## Density, formation energy and mean nearest-neighbour distance computed for crystals that contain lanthanum

Calculations with LDA in VASP 6.6.1 were carried out for 10 crystals that contain lanthanum, and the resulting density, formation energy and mean nearest-neighbour distance are tabulated below. Unlike the other values, the mean atomic mass is obtained from the formula alone.

| crystal | structure | density (g/cm³) | mean atomic mass (u) | formation energy (eV/atom) | mean nearest-neighbour distance (Å) |
|---|---|---|---|---|---|
| LaPtBi | half-Heusler | 11.367 | 181 | -1.042 | 2.953 |
| LaTiSi | I4_1md | 5.275 | 72 | -0.266 | 2.724 |
| LaHfN2 | R-3m | 10.501 | 86 | -1.984 | 2.318 |
| LaLu2YO6 | P-3m1 | 7.582 | 67 | -3.853 | 2.178 |
| Sr2LaTiO6 | Fm-3m | 5.253 | 46 | -3.132 | 2.158 |
| NaLaTi2O6 | P4/mmm | 5.206 | 35 | -3.456 | 2.060 |
| La2AlFeO6 | P4/mmm | 7.237 | 46 | -3.268 | 2.018 |
| LaAl2BiO6 | P4/nbm | 7.893 | 50 | -3.143 | 1.998 |
| LaYAl2O6 | Imm2 | 6.137 | 38 | -3.771 | 1.963 |
| LaY2ScSi4O14 | C2 | 4.184 | 32 | -3.573 | 1.732 |

Among the crystals listed, the formation energy is highest for LaTiSi at -0.266 eV/atom and lowest for LaLu2YO6 at -3.853 eV/atom. A tendency is seen for the mean nearest-neighbour distance to be larger in crystals whose formation energy is higher. This does not hold for LaAl2BiO6 and LaLu2YO6. The formation energy of LaAl2BiO6 is higher, -3.143 eV/atom against -3.853 eV/atom, while its mean nearest-neighbour distance is smaller, 1.998 Å against 2.178 Å. The mean formation energy is -3.457 eV/atom for the 7 crystals that contain oxygen and -1.097 eV/atom for all others in the table.